## Point defects in crystals that contain aluminium, distance to the site's neighbours and change in volume per atom

The table lists distance to the site's neighbours and change in volume per atom for 9 point defects in crystals that contain aluminium, all computed with PBEsol in VASP 6.6.1.

```
crystal     crystal structure                                            defect  mean distance to neighbours (Å)  change in volume (%)
AlSb              zinc blende                                          12.5% Pb                            2.906                   4.1
Al5W3                    Pmmm                                            20% Cd                            2.880                   4.8
Al5Ag2                   R-3m                                             5% Cd                            2.872                   1.2
AlInAsP                  P3m1  11.1% Se, +1% biaxial strain in the (0001) plane                            2.635                   0.4
Al2Fe                  I4/mmm                                            20% Ag                            2.635                   5.7
AlInAg2Se4                I-4                        Ge-doped, cell of 32 atoms                            2.512                   1.0
InAlN2                    R3m                                           7.14% C                            2.044                   0.7
Al2Ga4P3N3               P3m1                                           16.7% C                            2.029                   0.4
Al2PN                     R3m                                          12.5% Si                            1.827                  -1.5
```

The largest distance to the site's neighbours belongs to AlSb with 12.5% Pb (2.906 Å) and the smallest to Al2PN with 12.5% Si (1.827 Å). The distance to the site's neighbours and the change in volume per atom tend to move together: larger distance to the site's neighbours, larger change in volume per atom. One exception is AlSb with 12.5% Pb. Its distance to the site's neighbours is larger than that of Al2Fe with 20% Ag (2.906 Å vs 2.635 Å), but its change in volume per atom is smaller (4.1 % vs 5.7 %).